## Computed Fermi velocity and maximum atomic spin moment of crystals of three elements

This memo covers 8 crystals of three elements. For each, Fermi velocity and maximum atomic spin moment were calculated with WC, using Elk. The crystal structures were relaxed beforehand with PBEsol.

| crystal | structure | mean Fermi velocity (×10⁵ m/s) | max. spin moment of an atom (μB) |
|---|---|---|---|
| MnZnTe2 | R-3m | 4.885 | 3.617 |
| MnNi2Si | Heusler | 3.823 | 3.090 |
| ErNiSb | half-Heusler | 0.503 | 2.666 |
| MnFe2Si | Heusler | 1.297 | 2.341 |
| Co2NiSn | P4/mmm | 1.520 | 1.008 |
| CoNiSi | half-Heusler | 2.092 | 0.961 |
| VAlCo2 | Heusler | 2.370 | 0.876 |
| HfCoSi | half-Heusler | 1.724 | 0.398 |

In this table the Fermi velocity and the maximum atomic spin moment show no clear relation. Grouped by whether they contain manganese: mean Fermi velocity is 3.335 ×10⁵ m/s for the 3 that do and 1.642 ×10⁵ m/s for those that do not.